### Table of density of states near the Fermi level, formation energy and volume per atom for crystals of space group Imm2

I used VASP 6.6.1 with PBEsol to calculate the density of states near the Fermi level, formation energy and volume per atom of 8 crystals of space group Imm2. The table collects the results. The mean atomic mass is listed for reference and follows from the formula alone.

```
crystal    DOS within 0.2 eV of the Fermi level (states/eV per atom)  formation energy (eV/atom)  volume per atom (Å³)  mean atomic mass (u)
Ti3MoN2                                                          0.7                     -1.2247                12.187                  44.6
Al2CoPt2                                                         0.6                     -0.5084                13.605                 100.6
Al3CoCu3                                                         0.4                     -0.2124                12.422                  47.2
Tl2MoB2                                                          0.4                      0.6374                16.413                 105.3
HfSi2SnC2                                                        0.2                     -0.0095                14.662                  62.9
CoNiPtSi6                                                        0.2                     -0.5312                13.706                  53.5
HfTaSnO6                                                         0.1                     -2.6238                10.707                  63.8
Ga3AsN2                                                          0.1                     -0.3018                14.434                  52.0
```

No crystal here has a volume per atom above that of Tl2MoB2 (16.413 Å³) or below that of HfTaSnO6 (10.707 Å³). The volume per atom tends to grow with the formation energy, with some exceptions. The tendency does not hold for Al3CoCu3 and CoNiPtSi6. The formation energy of Al3CoCu3 is higher (-0.2124 eV/atom against -0.5312 eV/atom), but its volume per atom (12.422 Å³) is smaller than that of CoNiPtSi6 (13.706 Å³).